## Crystals that contain potassium: c-axis lattice thermal conductivity at 300 K and volume per atom

UPET 0.3.1 was used with PET-MAD-S 1.6 to calculate the c-axis lattice thermal conductivity at 300 K and volume per atom of the 15 crystals that contain potassium tabulated below.

```
crystal   structure  c-axis lattice thermal conductivity at 300 K (W/(m K))  volume per atom (Å³)
KScO2          R-3m                                                    7.99                13.680
KYO2           R-3m                                                    3.57                16.125
KTlO2          R-3m                                                    3.29                15.724
KZnP          P-6m2                                                    2.90                24.063
KLaO2          R-3m                                                    2.36                18.533
KMgP         P4/nmm                                                    2.27                24.969
KYTe2          R-3m                                                    2.16                35.617
KLiSe        P4/nmm                                                    2.13                24.435
KSnAs        P6_3mc                                                    1.89                31.442
K2Mg2SbP       P4mm                                                    1.47                28.217
KLaTe2         R-3m                                                    1.44                39.042
KBiS2          R-3m                                                    1.32                27.404
KMgBi        P4/nmm                                                    1.07                33.474
K4ZnAs2        R-3m                                                    0.97                36.215
KAs4IO6      P6/mmm                                                    0.45                18.734
```

The values of c-axis lattice thermal conductivity at 300 K span from 0.45 W/(m K) (KAs4IO6) up to 7.99 W/(m K) (KScO2). There is a broad tendency for a higher c-axis lattice thermal conductivity at 300 K to go with a smaller volume per atom. The trend does not hold for KYTe2 and KAs4IO6. Although KYTe2 has the higher c-axis lattice thermal conductivity at 300 K of the two (2.16 W/(m K) versus 0.45 W/(m K)), its volume per atom of 35.617 Å³ is larger than that of KAs4IO6 (18.734 Å³). Of the crystals in the table, 5 contain oxygen. Their mean c-axis lattice thermal conductivity at 300 K is 3.53 W/(m K), whereas the others average 1.76 W/(m K).